The values of density of states near the Fermi level and defect formation energy shown here for 13 point defects in crystals that contain gallium come from PBE calculations carried out in Quantum ESPRESSO.

| crystal | crystal structure | defect | DOS within 0.4 eV of the Fermi level (states/eV per atom) | defect formation energy (eV) |
|---|---|---|---|---|
| Al2Ga2PN3 | Cm | N-on-P antisite, cell of 32 atoms | 0.02 | -2.1 |
| Ga3InSb2As2 | Pm | Ga interstitial, cell of 33 atoms | 0.11 | 1.2 |
| Ga4SbAs2P | P3m1 | As-on-Ga antisite (next to 3 As and 1 P), cell of 32 atoms | 0.13 | 1.8 |
| AlGa2Sb2P | P3m1 | Sb vacancy (next to 4 Ga), cell of 23 atoms | 0.16 | 2.3 |
| Ga4In2As3N3 | P3m1 | As-on-In antisite (3-fold site), cell of 36 atoms | 0.17 | 2.1 |
| Ga2SbP | P3m1 | Ga-on-P antisite, cell of 36 atoms | 0.18 | 1.2 |
| Ga4AsPN2 | P3m1 | Ga vacancy (next to 3 N), cell of 31 atoms | 0.23 | 3.0 |
| CaGa2GeTe | P6_3mc | Ga-on-Te antisite, cell of 30 atoms | 0.25 | 1.6 |
| Al5Ga2 | R-3m | N interstitial, cell of 29 atoms | 0.37 | -0.9 |
| GaIn3Pt2 | P-4m2 | Ga interstitial, cell of 25 atoms | 0.40 | 1.1 |
| TiGa5Co | P4/mmm | Co-on-Ga antisite (12-fold site), cell of 28 atoms | 0.43 | -0.9 |
| Ti6GaBSb | P-6 | H interstitial, cell of 28 atoms | 0.71 | -0.7 |
| Zr6Ga2Pt | P-62m | Zr vacancy (14-fold site), cell of 26 atoms | 1.07 | 2.6 |

The density of states near the Fermi level ranges from 0.02 states/eV per atom for the N-on-P antisite in Al2Ga2PN3 up to 1.07 states/eV per atom for the Zr vacancy in Zr6Ga2Pt. Across these crystals, the defect formation energy and the density of states near the Fermi level do not appear to be related in any obvious way.